### Films that contain niobium compared by work function and density of states near the Fermi level

Below you will find 9 films that contain niobium, each with its work function and density of states near the Fermi level. These numbers were calculated, not measured: the method is LDA, and the program is VASP. A different method, PBE, was used earlier to relax the crystal structures.

| crystal | crystal structure | film | work function (eV) | DOS within 0.2 eV of the Fermi level (states/eV per atom) |
|---|---|---|---|---|
| NbC(001) | rock salt | 9.0 Å | 3.939 | 0.415 |
| TaNbSe8(100) | P422 | 6.0 Å | 4.748 | 0.459 |
| NbN(11-20) | WC type | 10.3 Å | 4.330 | 0.482 |
| NbP(11-20) | WC type | 11.6 Å | 4.329 | 0.554 |
| Ta2NbGe6(001) | C222 | 20.4 Å | 4.665 | 0.572 |
| HfNbO4(001) | P2_1/c | 8.0 Å | 3.897 | 0.643 |
| TiNbSi4(110) | F222 | 6.3 Å | 4.396 | 0.652 |
| NbW(010) | Cmmm | 18.2 Å | 4.876 | 0.753 |
| TaNbC(11-20) | P3m1 | 6.3 Å | 3.789 | 0.951 |

In this table, the density of states near the Fermi level and the work function are not related in any clear way. The highest density of states near the Fermi level belongs to TaNbC(11-20) (0.951 states/eV per atom), and the lowest to NbC(001) (0.415 states/eV per atom).